The table below covers 10 crystals that contain magnesium and gives the volume per atom and density of each. RPBE calculations in VASP supply every value.

| crystal | structure | volume per atom (Å³) | density (g/cm³) |
|---|---|---|---|
| MgS | zinc blende | 23.7 | 2.0 |
| SrMg2 | P6_3/mmc | 35.3 | 2.1 |
| MgO | wurtzite | 12.5 | 2.7 |
| MgB2 | cubic Laves | 9.2 | 2.8 |
| KMgF3 | cubic perovskite | 14.1 | 2.8 |
| MgO2 | Pa-3 | 10.1 | 3.1 |
| MgO | rock salt | 9.8 | 3.4 |
| MgTe | wurtzite | 35.6 | 3.5 |
| Mg3Sb2 | P-3m1 | 27.3 | 3.8 |
| MgSn2N2 | P-4m2 | 22.6 | 4.2 |

The density ranges from 2.0 g/cm³ for MgS to 4.2 g/cm³ for MgSn2N2. The density and the volume per atom show no clear relation in this table. Density equals the mean atomic mass divided by the volume per atom. With mass in u and volume in Å³, multiplying by 1.6605 gives g/cm³.